This entry collects the extinction coefficient at 193 nm, median optical transition energy, refractive index at 193 nm and onset of strong absorption of 14 crystals that contain oxygen. All values come from r2SCAN (shifted to the HSE06 gap) calculations run in VASP 6.6.1.

| crystal | extinction coefficient at 193 nm | median optical transition energy (eV) | refractive index at 193 nm | onset of absorption above 10 per μm (eV) |
|---|---|---|---|---|
| V2MoO8 (Cmm2) | 1.324 | 6.00 | 1.74 | 3.486 |
| ScAl2Ag3O6 (C2/m) | 1.519 | 6.63 | 1.77 | 4.131 |
| LaTaSn2O6 (Fm-3m) | 1.707 | 5.61 | 1.88 | 3.429 |
| Sc2AlAg3O6 (C2/m) | 1.321 | 6.87 | 1.90 | 4.132 |
| Li8GeSnO8 (Amm2) | 0.385 | 11.61 | 1.92 | 5.513 |
| ScAgO2 (R-3m) | 1.048 | 7.20 | 2.05 | 4.230 |
| BaHfAs2O8 (P-3m1) | 0.011 | 11.73 | 2.10 | 6.944 |
| Ba3PdO4 (I4/mmm) | 1.044 | 8.58 | 2.11 | 4.509 |
| In2O3 (R-3c) | 0.478 | 9.46 | 2.17 | 3.868 |
| SrCaSn2O6 (P4/mmm) | 0.198 | 10.47 | 2.23 | 5.522 |
| TaAlSn2O6 (Fm-3m) | 2.850 | 6.34 | 2.49 | 3.323 |
| CaNbVO6 (Cm) | 0.792 | 8.10 | 2.62 | 4.174 |
| Bi2TeO6 (Cmce) | 1.240 | 8.29 | 2.68 | 4.067 |
| CaWO4 (I4_1/a) | 0.931 | 10.13 | 3.03 | 6.050 |

The highest onset of strong absorption in the set belongs to BaHfAs2O8 (6.944 eV), and the lowest belongs to TaAlSn2O6 (3.323 eV). As a rule, though with exceptions, a crystal whose onset of strong absorption is higher also has a higher median optical transition energy. Compare ScAgO2 with In2O3. The former has the higher onset of strong absorption, 4.230 eV against 3.868 eV, but its median optical transition energy is lower, 7.20 eV against 9.46 eV. A similar exception holds for Sc2AlAg3O6 compared with Bi2TeO6: with 4.132 eV against 4.067 eV, Sc2AlAg3O6 has the higher onset of strong absorption, but its median optical transition energy is lower, at 6.87 eV as opposed to 8.29 eV for Bi2TeO6.